The density and volume per atom of 12 crystals of space group F-43m were calculated with PET-OMAD-S in UPET, and the results are collected in the following table. Note that the column for the mean atomic mass comes from the formula alone and not from the calculations.

| crystal | density (g/cm³) | mean atomic mass (u) | volume per atom (Å³) |
|---|---|---|---|
| CsRbNaYCl6 | 3.011 | 54.30 | 29.945 |
| RbNaTiF6 | 3.038 | 30.03 | 16.419 |
| KNaNbSbO6 | 4.980 | 37.27 | 12.428 |
| FeNi4CuS8 | 5.013 | 43.62 | 14.448 |
| InAlSb2 | 5.036 | 96.33 | 31.762 |
| CsKTl2F6 | 5.426 | 69.48 | 21.264 |
| KLaTiNbO6 | 5.559 | 41.48 | 12.390 |
| SrTiNbSnO6 | 5.921 | 44.31 | 12.427 |
| Nb4AlTe8 | 6.926 | 109.19 | 26.177 |
| GaW4S8 | 7.806 | 81.66 | 17.371 |
| LiGaAgPt | 10.689 | 94.90 | 14.744 |
| ZnPt2Sn | 14.750 | 143.56 | 16.162 |

The density is highest for ZnPt2Sn, at 14.750 g/cm³, and lowest for CsRbNaYCl6, at 3.011 g/cm³. If we order the crystals by density, the mean atomic mass mostly increases along the list, so a higher density tends to come with a higher mean atomic mass. One exception is KLaTiNbO6 compared with CsRbNaYCl6. Its density of 5.559 g/cm³ exceeds the 3.011 g/cm³ of CsRbNaYCl6, while its mean atomic mass of 41.48 u is lower than the 54.30 u of CsRbNaYCl6. Although the atoms of CsRbNaYCl6 are heavier, it is the less dense of the two, because those atoms take up more room: the volume per atom is 29.945 Å³ for CsRbNaYCl6, against 12.390 Å³ for KLaTiNbO6. Since density is mean atomic mass divided by volume per atom, the larger volume outweighs the larger mass. The same kind of reversal occurs for SrTiNbSnO6 relative to InAlSb2. Here SrTiNbSnO6 is the crystal with the higher density, 5.921 g/cm³ as opposed to 5.036 g/cm³, while its mean atomic mass turns out to be lower than that of InAlSb2 (44.31 u against 96.33 u). Why is InAlSb2 less dense than SrTiNbSnO6 when its atoms are heavier? The answer is the room those atoms take up. With a volume per atom of 31.762 Å³, against 12.427 Å³ for SrTiNbSnO6, the denominator in mean atomic mass over volume per atom grows by more than the numerator, and the density of InAlSb2 comes out lower. The 3 crystals that contain sodium have a mean density of 3.676 g/cm³, while the others average 7.458 g/cm³. The crystals FeNi4CuS8 and InAlSb2 have nearly the same density, 5.013 g/cm³ and 5.036 g/cm³, yet their mean atomic mass differs clearly: 43.62 u against 96.33 u.